The table below lists the defect formation energy, maximum shift of a host atom and outward shift of the neighbours of 13 point defects in crystals that contain nickel, calculated with PET-OMat-S in UPET.

| crystal | crystal structure | defect | defect formation energy (eV) | max. shift of a host atom (Å) | mean outward shift of neighbours (Å) |
|---|---|---|---|---|---|
| CoNi4Si10 | Immm | Ni vacancy (site 1 of 2), cell of 29 atoms | 2.514 | 0.158 | -0.1 |
| ZnNi2Ge | Heusler | Ni vacancy, cell of 31 atoms | 0.235 | 0.153 | -0.1 |
| Ni2AsP | C2/m | Ni vacancy (next to 2 As, 2 Ni and 4 P), cell of 31 atoms | 1.052 | 0.222 | -0.1 |
| FeNi6Os | C2/m | Ni vacancy (next to 2 Fe, 8 Ni and 2 Os), cell of 31 atoms | 1.554 | 0.061 | 0.0 |
| NiH | rock salt | H vacancy, cell of 31 atoms | 0.168 | 0.031 | 0.0 |
| FeCoNi | P3m1 | Ni-on-Fe antisite, +1.5% biaxial strain in the (0001) plane, cell of 27 atoms | -0.232 | 0.017 | 0.0 |
| CoNi | R-3m | Ni-on-Co antisite, cell of 32 atoms | -0.040 | 0.006 | 0.0 |
| Al2CoNi | P2_1 | Ni-on-Co antisite, cell of 32 atoms | -0.468 | 0.022 | 0.0 |
| AlCoNi | P3m1 | Ni-on-Co antisite, cell of 27 atoms | -0.248 | 0.017 | 0.0 |
| InNi4Sb | P-6m2 | In-on-Sb antisite, cell of 36 atoms | 0.206 | 0.071 | 0.0 |
| HfNi5 | F-43m | Hf-on-Ni antisite (16-fold site), cell of 24 atoms | 0.777 | 0.151 | 0.0 |
| VNiSi | half-Heusler | Ni-on-Si antisite, cell of 24 atoms | 0.969 | 0.089 | 0.1 |
| NiSi2 | I4/mcm | Si vacancy, +0.8% biaxial strain in the (001) plane, cell of 23 atoms | 0.306 | 0.201 | 0.1 |

Sorting the table by defect formation energy shows the maximum shift of a host atom generally increasing as well, with some exceptions. The Ni vacancy in FeNi6Os and the Ni vacancy in ZnNi2Ge go against this tendency. The Ni vacancy in FeNi6Os has the higher defect formation energy (1.554 eV against 0.235 eV), yet its maximum shift of a host atom is smaller (0.061 Å against 0.153 Å). The mean defect formation energy is 1.263 eV among the 3 crystals that contain silicon and 0.300 eV among the rest.

All defects are treated as neutral. Their energies refer to atoms exchanged with the pure elements.